The table below lists net spin moment per atom and band gap for 15 crystals of three elements, calculated with PBEsol+U in VASP 6.6.1. The calculations used structures previously relaxed with PBE. The mean atomic mass needs no calculation. It is fixed by the formula.

```
crystal,structure,net moment per atom (μB),mean atomic mass (u),band gap (eV)
TiV3O6,R3m,0.30,29.7,0.000
FeBO3,R-3c,1.00,22.9,1.334
TiCoO3,R-3,0.60,31.0,2.084
Zn5CoO6,Cm,0.25,40.2,0.676
EuOs4Sb12,Im-3,0.40,139.6,0.000
GdAl7Au3,R-3c,0.64,85.2,0.000
Nd2NiO4,I4/mmm,0.96,58.7,0.000
CdCo2O3,C2/m,0.00,46.4,0.314
HfV3O8,P2/m,0.25,38.3,1.101
VCrO4,P-42_1m,0.50,27.8,0.482
K2MnF4,I4/mmm,0.00,29.9,3.805
K2CoF4,I4/mmm,0.00,30.4,0.000
GeFe2O4,spinel,1.14,35.5,0.882
CoNiF4,Cmmm,0.17,32.3,3.148
HfVO4,I4_1md,0.17,48.9,0.810
```

Knowing net spin moment per atom gives no clear indication of band gap for these crystals. Averaged over the 3 crystals that contain fluorine, net spin moment per atom is 0.06 μB. Over the other crystals it is 0.52 μB.